Volume per atom and density were calculated for 8 crystals that contain vanadium with CHGNet 0.3.0 in the chgnet package and are collected below. Note on mean atomic mass: derived from the formula only.

| crystal | volume per atom (Å³) | density (g/cm³) | mean atomic mass (u) |
|---|---|---|---|
| TaV3O8 (C2/m) | 10.885 | 5.870 | 38 |
| HfTi2VO8 (Cmmm) | 11.093 | 5.653 | 38 |
| Hf11VO24 (Pmm2) | 11.293 | 9.796 | 67 |
| Zr11VO24 (Pmm2) | 11.648 | 5.696 | 40 |
| VMn (CsCl type) | 11.923 | 7.373 | 53 |
| Ti11VO24 (Pmm2) | 12.921 | 3.432 | 27 |
| TaVO5 (Pmn2_1) | 13.434 | 5.507 | 45 |
| V3Sn (P6_3/mmc) | 15.610 | 7.221 | 68 |

The highest density belongs to Hf11VO24 (9.796 g/cm³) and the lowest to Ti11VO24 (3.432 g/cm³). In most rows a higher mean atomic mass goes with a higher density. TaVO5 vs TaV3O8: the mean atomic mass of TaVO5 is higher (45 u vs 38 u), its density lower (5.507 g/cm³ vs 5.870 g/cm³). Contrary to the trend. The volume per atom of TaVO5 is 13.434 Å³, that of TaV3O8 is 10.885 Å³. This is why TaVO5 ends up less dense than TaV3O8 despite its heavier atoms. Ti11VO24 3.432 g/cm³, Zr11VO24 5.696 g/cm³, Hf11VO24 9.796 g/cm³. Density increases with each step down the group.